# Crystals that contain oxygen: density and transverse speed of sound

The table lists the density and transverse speed of sound of 11 crystals that contain oxygen. All values were calculated with PBEsol in VASP 6.6.1.

\begin{tabular}{lrr}
\hline
crystal & density (g/cm³) & transverse speed of sound (km/s) \\
\hline
Ba2SnPbO6 (Fm-3m) & 7.784 & 3.19 \\
Sr2LiAuO4 (P4/mmm) & 6.703 & 2.75 \\
ScTaSi2O8 (I-4m2) & 5.467 & 4.51 \\
TaGaO4 (P2/c) & 8.183 & 3.30 \\
NbGaO4 (P2/c) & 5.918 & 3.65 \\
ZnGa4CdO8 (F-43m) & 6.317 & 3.20 \\
MgZnO2 (P4/nmm) & 5.285 & 4.23 \\
NaSbO2 (C2/c) & 4.857 & 2.19 \\
SrMgO2 (P4/mmm) & 4.309 & 4.14 \\
YPO4 (I4\_1/amd) & 4.292 & 3.86 \\
Ba2Cu2O3 (C2/m) & 5.207 & 1.86 \\
\hline
\end{tabular}

The transverse speed of sound does not follow the density in any clear way. The density of MgZnO2 (5.285 g/cm³) is close to that of Ba2Cu2O3 (5.207 g/cm³). Their transverse speed of sound, however, differs clearly, at 4.23 km/s against 1.86 km/s.